### Crystals of two elements: density and volume per atom

Calculations with PBEsol+D3(BJ) in GPAW provided the density and volume per atom of 7 crystals of two elements, which are summarized in the table below. Only the mean atomic mass is not a calculated quantity here. It is fixed by the formula.

\begin{tabular}{lrrrr}
\hline
crystal & structure & density (g/cm³) & mean atomic mass (u) & volume per atom (Å³) \\
\hline
Ti3Nb & Cu3Au type & 6.1 & 59 & 16.1 \\
AlNi & P4/mmm & 6.2 & 43 & 11.5 \\
Ti3Sn & Fm-3m & 6.6 & 66 & 16.4 \\
CdO2 & CdI2 type & 7.0 & 48 & 11.3 \\
Cu3Ge & P-6m2 & 8.9 & 66 & 12.3 \\
CuPd & Cmmm & 11.0 & 85 & 12.8 \\
PtSn2 & fluorite & 11.1 & 144 & 21.7 \\
\hline
\end{tabular}

The volume per atom and the mean atomic mass tend to rise together: a larger volume per atom usually comes with a higher mean atomic mass. Against this trend, Ti3Nb has a larger volume per atom than Cu3Ge (16.1 Å³ versus 12.3 Å³), and still the mean atomic mass of Ti3Nb is lower: 59 u against 66 u.